### Table of mean nearest-neighbour distance, density and minimum direct gap for crystals that contain silver

This table gives the mean nearest-neighbour distance, density and minimum direct gap of 10 crystals that contain silver. The values come from PBE+D3(BJ) calculations run in GPAW. The mean atomic mass is not a result of the calculations. It follows from the formula.

```json
[
  {"crystal": "Ag2SO4", "structure": "Fddd", "mean nearest-neighbour distance (Å)": 1.74, "density (g/cm³)": 5.31, "mean atomic mass (u)": 44.54, "minimum direct gap (eV)": 1.419},
  {"crystal": "InAgCl4", "structure": "C2/m", "mean nearest-neighbour distance (Å)": 2.56, "density (g/cm³)": 4.05, "mean atomic mass (u)": 60.75, "minimum direct gap (eV)": 1.874},
  {"crystal": "AgBiSCl2", "structure": "Cmcm", "mean nearest-neighbour distance (Å)": 2.64, "density (g/cm³)": 5.89, "mean atomic mass (u)": 83.96, "minimum direct gap (eV)": 1.114},
  {"crystal": "CuAgBr2", "structure": "P-4m2", "mean nearest-neighbour distance (Å)": 2.66, "density (g/cm³)": 5.82, "mean atomic mass (u)": 82.81, "minimum direct gap (eV)": 0.721},
  {"crystal": "AgBiCl4", "structure": "C2/m", "mean nearest-neighbour distance (Å)": 2.72, "density (g/cm³)": 4.62, "mean atomic mass (u)": 76.44, "minimum direct gap (eV)": 1.644},
  {"crystal": "AgBiAsCl", "structure": "R3m", "mean nearest-neighbour distance (Å)": 2.76, "density (g/cm³)": 7.28, "mean atomic mass (u)": 106.81, "minimum direct gap (eV)": 0.982},
  {"crystal": "BaAgTeF", "structure": "P4/nmm", "mean nearest-neighbour distance (Å)": 2.78, "density (g/cm³)": 6.65, "mean atomic mass (u)": 97.95, "minimum direct gap (eV)": 1.628},
  {"crystal": "AgI", "structure": "wurtzite", "mean nearest-neighbour distance (Å)": 2.82, "density (g/cm³)": 5.64, "mean atomic mass (u)": 117.39, "minimum direct gap (eV)": 1.364},
  {"crystal": "AgI", "structure": "zinc blende", "mean nearest-neighbour distance (Å)": 2.82, "density (g/cm³)": 5.64, "mean atomic mass (u)": 117.39, "minimum direct gap (eV)": 1.338},
  {"crystal": "ScAgI4", "structure": "P2/m", "mean nearest-neighbour distance (Å)": 2.90, "density (g/cm³)": 5.36, "mean atomic mass (u)": 110.07, "minimum direct gap (eV)": 0.826}
]
```

- Among these crystals, the mean nearest-neighbour distance is largest for ScAgI4 (2.90 Å). It is smallest for Ag2SO4 (1.74 Å).
- As a rule, a larger mean nearest-neighbour distance comes with a higher mean atomic mass. The trend is clear but not strict.
- AgBiCl4 and AgBiSCl2 form an exception. The mean nearest-neighbour distance of AgBiCl4 is 2.72 Å, against 2.64 Å for AgBiSCl2. The mean atomic mass of AgBiCl4 is 76.44 u, which is lower than the 83.96 u of AgBiSCl2.
- AgBiCl4 and AgBiAsCl have nearly the same mean nearest-neighbour distance, at 2.72 Å and 2.76 Å. Their values of the mean atomic mass differ clearly, at 76.44 u and 106.81 u.